Here are 14 point defects in crystals that contain gold, each with its substitution energy and density of states near the Fermi level. The numbers come from calculations with PBE, run in VASP 6.6.1.

| crystal | crystal structure | defect | substitution energy (eV) | DOS within 0.4 eV of the Fermi level (states/eV per atom) |
|---|---|---|---|---|
| CuAuSnBi | P3m1 | In-doped, cell of 36 atoms | -0.01 | 0.39 |
| Au4PbBi | I-4m2 | Sb-doped, −0.8% biaxial strain in the (001) plane, cell of 24 atoms | 0.27 | 0.33 |
| Au3Pt5 | I4/mmm | Pd-doped, cell of 32 atoms | -0.26 | 0.98 |
| AuSb2 | Pa-3 | Ge-doped, cell of 24 atoms | 0.26 | 0.43 |
| MgAlAu2 | P6_3/mmc | Sn-doped, cell of 32 atoms | 0.89 | 0.23 |
| NaAu2 | cubic Laves | Pb-doped, cell of 24 atoms | 1.07 | 0.31 |
| Li3Au | Fm-3m | Pt-doped, cell of 32 atoms | -0.10 | 0.32 |
| LaAl3Au | I4mm | Pd-doped, cell of 25 atoms | -0.23 | 0.33 |
| TiAu4 | I4/m | Mn-doped, cell of 30 atoms | 0.87 | 0.44 |
| Cu8Ag3AuSn4 | Cm | Li-doped, cell of 32 atoms | -0.80 | 0.29 |
| KAu5 | P6/mmm | Ba-doped, cell of 36 atoms | -1.44 | 0.25 |
| CuAu4 | R-3m | Pt-doped, cell of 35 atoms | 0.09 | 0.31 |
| InAu | P4/mmm | Pd-doped, cell of 32 atoms | -0.42 | 0.33 |
| InCu4Au3Sn4 | P4mm | Cd-doped, cell of 24 atoms | 0.41 | 0.34 |

The substitution energy spans a range from -1.44 eV for Ba-doped KAu5 to 1.07 eV for Pb-doped NaAu2. For this set of crystals, the density of states near the Fermi level does not track the substitution energy. The defects are all neutral. Their energies are given for atoms exchanged with the pure elements.